# Minimum direct gap and volume per atom of crystals of two elements

Below are minimum direct gap and volume per atom of 10 crystals of two elements. They come from PBE+D3(BJ) calculations run in CP2K. No calculation was needed for the mean atomic mass. The formula gives it.

```
crystal            mean atomic mass (u)  minimum direct gap (eV)  volume per atom (Å³)
SiO2 (P6_3/mmc)                   20.03                      6.7                17.241
NaBr (rock salt)                  51.45                      4.2                26.074
ZnO (rock salt)                   40.69                      2.1                 9.989
Ge3N4 (Fd-3m)                     39.13                      2.0                10.209
SnO2 (P3_121)                     50.24                      1.8                16.415
ZnSe (P4/nmm)                     72.18                      1.6                21.914
GaP (wurtzite)                    50.35                      1.4                20.295
K3Sb (P6_3/mmc)                   59.76                      0.5                42.056
Ba3Pb2 (P4_32_12)                165.28                      0.5                42.024
AlAs (Pa-3)                       50.95                      0.4                20.882
```

The largest volume per atom belongs to K3Sb. The smallest belongs to ZnO. Crystals with a larger volume per atom mostly have a higher mean atomic mass as well.

One exception involves SiO2 and ZnO. Of the two, SiO2 has the larger volume per atom, 17.241 Å³ to 9.989 Å³. Its mean atomic mass, at 20.03 u, is lower than the 40.69 u of ZnO. K3Sb and Ba3Pb2 have nearly the same volume per atom, 42.056 Å³ and 42.024 Å³. Their mean atomic mass differs clearly: 59.76 u against 165.28 u. Averaged over the 3 crystals that contain oxygen, the volume per atom is 14.548 Å³. The remaining crystals give 26.208 Å³.